**Calculated mean nearest-neighbour distance, density and band gap of crystals that contain magnesium**

For 8 crystals that contain magnesium, the mean nearest-neighbour distance, density and band gap were calculated with LDA using GPAW. The results are given in the table below.

```json
[
  {"crystal": "MgTiO3", "structure": "P4mm", "mean nearest-neighbour distance (Å)": 1.864, "density (g/cm³)": 3.402, "band gap (eV)": 2.9},
  {"crystal": "MgZn2S3", "structure": "P3m1", "mean nearest-neighbour distance (Å)": 2.307, "density (g/cm³)": 3.560, "band gap (eV)": 2.3},
  {"crystal": "MgSiAs2", "structure": "I-42d", "mean nearest-neighbour distance (Å)": 2.406, "density (g/cm³)": 3.682, "band gap (eV)": 1.1},
  {"crystal": "MgZnCd2S4", "structure": "P3m1", "mean nearest-neighbour distance (Å)": 2.390, "density (g/cm³)": 4.197, "band gap (eV)": 1.6},
  {"crystal": "BaMg2As2", "structure": "P-3m1", "mean nearest-neighbour distance (Å)": 2.795, "density (g/cm³)": 4.341, "band gap (eV)": 1.0},
  {"crystal": "Mg3Cd5Si4", "structure": "P-43m", "mean nearest-neighbour distance (Å)": 2.700, "density (g/cm³)": 5.100, "band gap (eV)": 0.0},
  {"crystal": "Mg3Bi2", "structure": "C2/m", "mean nearest-neighbour distance (Å)": 2.916, "density (g/cm³)": 6.135, "band gap (eV)": 0.0},
  {"crystal": "MgInNi2", "structure": "Heusler", "mean nearest-neighbour distance (Å)": 2.604, "density (g/cm³)": 7.838, "band gap (eV)": 0.0}
]
```

On the whole, the mean nearest-neighbour distance and the band gap moved in opposite directions: crystals whose mean nearest-neighbour distance was larger mostly had a smaller band gap. Compared with MgInNi2, BaMg2As2 had a larger mean nearest-neighbour distance (2.795 Å against 2.604 Å) but a larger band gap (1.0 eV against 0.0 eV), contrary to the trend. The largest mean nearest-neighbour distance in the set belonged to Mg3Bi2, at 2.916 Å, while MgTiO3 had the smallest mean nearest-neighbour distance, at 1.864 Å.